**Calculated minimum direct gap and lattice parameter c of crystals of space group P3m1 that contain hydrogen**

For 6 crystals of space group P3m1 that contain hydrogen, the minimum direct gap and lattice parameter c listed here come from calculations with LDA, carried out in VASP 6.6.1. The mean atomic mass does not come from the calculations at all but simply from the composition in the formula.

```
crystal,minimum direct gap (eV),c (Å),mean atomic mass (u)
SrGaSnH,0.69,4.945,69.27
BaAlGeH,1.18,5.031,59.49
SrGaGeH,0.44,4.789,57.75
SrAlGeH,1.35,4.766,47.06
SrGaSiH,1.15,4.771,46.61
SrAlSiH,1.34,4.726,35.92
```

SrAlSiH has the smallest lattice parameter c in the table (4.726 Å), and BaAlGeH the largest (5.031 Å). In most cases, the crystals with the higher mean atomic mass are also the ones with the larger lattice parameter c.

The comparison between SrGaSnH and BaAlGeH breaks the pattern. The mean atomic mass is 69.27 u for SrGaSnH and 59.49 u for BaAlGeH, but the lattice parameter c of SrGaSnH, 4.945 Å, is smaller than the 5.031 Å found for BaAlGeH. The series SrGaSiH 4.771 Å, SrGaGeH 4.789 Å, SrGaSnH 4.945 Å shows how the lattice parameter c increases step by step as one element is swapped for its heavier group neighbours.